Table of band gaps, calculated with r2SCAN-L in VASP 6.6.1, covering 8 crystals that contain sulfur. These calculations use geometries relaxed earlier with r2SCAN+D3(BJ). The mean atomic mass is not a calculated result but follows from the formula.

| crystal | band gap (eV) | mean atomic mass (u) |
|---|---|---|
| Hf2Te3S (C2/m) | 0.0 | 128.6 |
| AgAuS2 (C2/m) | 0.0 | 92.2 |
| TaS2 (R-3m) | 0.0 | 81.7 |
| GeS2 (P6_3/mmc) | 0.0 | 45.6 |
| ZrSn3S8 (Cm) | 0.5 | 58.7 |
| GeS2 (CdI2 type) | 0.9 | 45.6 |
| ZrS3 (P2_1/m) | 1.4 | 46.9 |
| H4CSN2 (Pnma) | 3.4 | 9.5 |

There is a general tendency here for a higher mean atomic mass to go with a smaller band gap. Compare ZrSn3S8 with GeS2 (P6_3/mmc): ZrSn3S8 has the higher mean atomic mass (58.7 u against 45.6 u) but the larger band gap (0.5 eV against 0.0 eV).